The values in the table below are the change in volume per atom and distance to the site's neighbours of 13 point defects in crystals that contain titanium, calculated with SevenNet-l3i5 using SevenNet 0.13.0.

<table>
<tr><th>crystal</th><th>crystal structure</th><th>defect</th><th>change in volume (%)</th><th>mean distance to neighbours (Å)</th></tr>
<tr><td>ZrTiO4</td><td>Pmma</td><td>25% Nb</td><td>1.7</td><td>2.033</td></tr>
<tr><td>Ti3NbAl2C2</td><td>P3m1</td><td>S-doped, cell of 32 atoms</td><td>2.5</td><td>2.322</td></tr>
<tr><td>TiO2</td><td>C2</td><td>Cl-doped, cell of 24 atoms</td><td>0.6</td><td>2.385</td></tr>
<tr><td>TiSi</td><td>Cmmm</td><td>Zr-doped, cell of 32 atoms</td><td>1.7</td><td>2.870</td></tr>
<tr><td>BaSrZrTiO6</td><td>F-43m</td><td>Ta-doped, cell of 40 atoms</td><td>1.3</td><td>2.001</td></tr>
<tr><td>Sr2TiO4</td><td>I4/mmm</td><td>V-doped, cell of 35 atoms</td><td>−0.1</td><td>1.962</td></tr>
<tr><td>Ba3ZrTi2O9</td><td>Cmm2</td><td>F-doped, cell of 30 atoms</td><td>0.9</td><td>2.228</td></tr>
<tr><td>TiN</td><td>rock salt</td><td>6.25% O</td><td>0.3</td><td>2.212</td></tr>
<tr><td>Ti10Ga6C</td><td>P-31m</td><td>10% Ta</td><td>1.1</td><td>2.715</td></tr>
<tr><td>BaSrTi2O6</td><td>I4mm</td><td>Fe-doped, cell of 30 atoms</td><td>−0.7</td><td>2.037</td></tr>
<tr><td>TiTa3C4</td><td>Pm-3m</td><td>B-doped, cell of 32 atoms</td><td>0.7</td><td>2.266</td></tr>
<tr><td>TiVSi4</td><td>P2_1/m</td><td>Cr-doped, cell of 24 atoms</td><td>−0.7</td><td>2.567</td></tr>
<tr><td>HfTi2NbN4</td><td>P3m1</td><td>Mo-doped, cell of 32 atoms</td><td>0.3</td><td>2.179</td></tr>
</table>

Zr-doped TiSi comes out with the largest distance to the site's neighbours in the table (2.870 Å), and V-doped Sr2TiO4 with the smallest distance to the site's neighbours (1.962 Å). In this set of crystals, knowing the distance to the site's neighbours tells you little about the change in volume per atom.

Averaged over the 3 crystals that contain strontium, the distance to the site's neighbours is 2.000 Å, compared with 2.378 Å for the rest. With a distance to the site's neighbours of 2.001 Å, Ta-doped BaSrZrTiO6 is almost level with Fe-doped BaSrTi2O6 at 2.037 Å, but the change in volume per atom is 1.3 % for Ta-doped BaSrZrTiO6 and −0.7 % for Fe-doped BaSrTi2O6.